In this example, the unnamed code and PBE+D3(BJ) were used to calculate the defect formation energy and maximum shift of a host atom for 8 hydrogen interstitials in crystals that contain sulfur, and the results are collected in the table below.

\begin{tabular}{lrrrr}
\hline
crystal & crystal structure & defect & defect formation energy (eV) & max. shift of a host atom (Å) \\
\hline
Bi2SO5 & Aem2 & H interstitial, cell of 33 atoms & 2.28 & 1.02 \\
W3MoS8 & P-6m2 & H interstitial, cell of 49 atoms & 1.65 & 0.10 \\
Mo4SeS7 & P3m1 & H interstitial, cell of 49 atoms & 1.56 & 0.08 \\
Hf3Se5S & P3m1 & H interstitial, cell of 37 atoms & 0.80 & 0.11 \\
Pt3Se4S2 & P-3m1 & H interstitial, cell of 37 atoms & 0.61 & 0.46 \\
Sn2TeSeS2 & P3m1 & H interstitial, cell of 37 atoms & 0.35 & 0.26 \\
NbWMo2S8 & Cm & H interstitial, cell of 25 atoms & -0.23 & 0.04 \\
Nb2TeS3 & Pmn2\_1 & H interstitial, cell of 25 atoms & -0.49 & 0.15 \\
\hline
\end{tabular}

A quick scan shows that the defect formation energy ranges from −0.49 eV for the H interstitial in Nb2TeS3 up to 2.28 eV for the H interstitial in Bi2SO5. In this set of crystals, the defect formation energy does not tell us much about the maximum shift of a host atom. The two show no clear connection. Here every defect is neutral, and the energies assume that atoms are exchanged with the pure elements.